Using PBE in VASP 6.6.1, I worked out the surface energy, electron affinity, ionisation energy and minimum direct gap for 19 films that contain aluminium, and these calculated values make up the table below.

| crystal | crystal structure | film | surface energy (J/m²) | electron affinity (eV) | ionisation energy (eV) | minimum direct gap (eV) |
|---|---|---|---|---|---|---|
| Al2CS(11-20) | R3m | 8.6 Å | 1.165 | 3.97 | 4.59 | 0.84 |
| AlGaIn2Sb4(010) | Cm | 9.1 Å | 0.395 | 3.86 | 4.64 | 0.89 |
| AlGa2Sb2As(010) | Imm2 | 8.6 Å | 0.489 | 3.91 | 4.66 | 0.78 |
| AlGa2SbAs2(010) | Imm2 | 12.5 Å | 0.543 | 4.07 | 4.71 | 0.71 |
| AlGaSbAs(11-20) | R3m | 8.5 Å | 0.478 | 3.98 | 4.90 | 0.92 |
| ScAl3Ga2N6(010) | C2/m | 8.9 Å | 2.511 | 4.71 | 4.93 | 0.22 |
| AlInCu2O4(10-10) | P-3m1 | 5.4 Å | 0.520 | 4.42 | 5.03 | 1.10 |
| InAlN2(010) | Pmc2_1 | 5.8 Å | 1.349 | 4.01 | 5.11 | 1.36 |
| AlGa2As2P(100) | Imm2 | 6.0 Å | 0.715 | 4.85 | 5.23 | 0.81 |
| Al2GaAs3(100) | I-4m2 | 6.1 Å | 0.706 | 4.90 | 5.24 | 0.69 |
| AlIn3P4(010) | Cm | 10.3 Å | 0.631 | 4.16 | 5.33 | 1.33 |
| Al2Ga2InAs5(11-20) | R3m | 4.1 Å | 0.447 | 3.62 | 5.35 | 1.84 |
| AlAs(11-20) | wurtzite | 12.1 Å | 0.638 | 3.82 | 5.39 | 1.68 |
| Al2AsP(11-20) | P3m1 | 9.9 Å | 0.698 | 3.89 | 5.56 | 1.84 |
| GaAlN2(100) | Pca2_1 | 5.5 Å | 1.679 | 3.47 | 5.62 | 2.36 |
| Al2In3P5(11-20) | R3m | 4.1 Å | 0.518 | 3.65 | 5.68 | 2.11 |
| Al3BP4(010) | Cm | 3.7 Å | 0.533 | 3.98 | 5.74 | 1.93 |
| AlInO3(010) | Cc | 12.3 Å | 1.162 | 4.44 | 6.50 | 2.08 |
| AlGaTeO6(100) | P-42_1m | 9.1 Å | 1.120 | 6.67 | 7.77 | 1.11 |

Broadly speaking, the ionisation energy and the minimum direct gap rise together, though there are some exceptions. ScAl3Ga2N6(010) goes against this. Its ionisation energy is higher than that of Al2CS(11-20) (4.93 eV against 4.59 eV), yet its minimum direct gap is smaller (0.22 eV against 0.84 eV). Likewise, Al2GaAs3(100) has a higher ionisation energy than AlGaIn2Sb4(010) (5.24 eV and 4.64 eV respectively), but the minimum direct gap of Al2GaAs3(100) is smaller, with 0.69 eV against 0.89 eV. If the table is split into the 4 crystals that contain antimony and the remainder, the mean minimum direct gap is 0.82 eV for the first group and 1.42 eV for the second. The minimum direct gap is largest for GaAlN2(100), at 2.36 eV, and smallest for ScAl3Ga2N6(010), at 0.22 eV.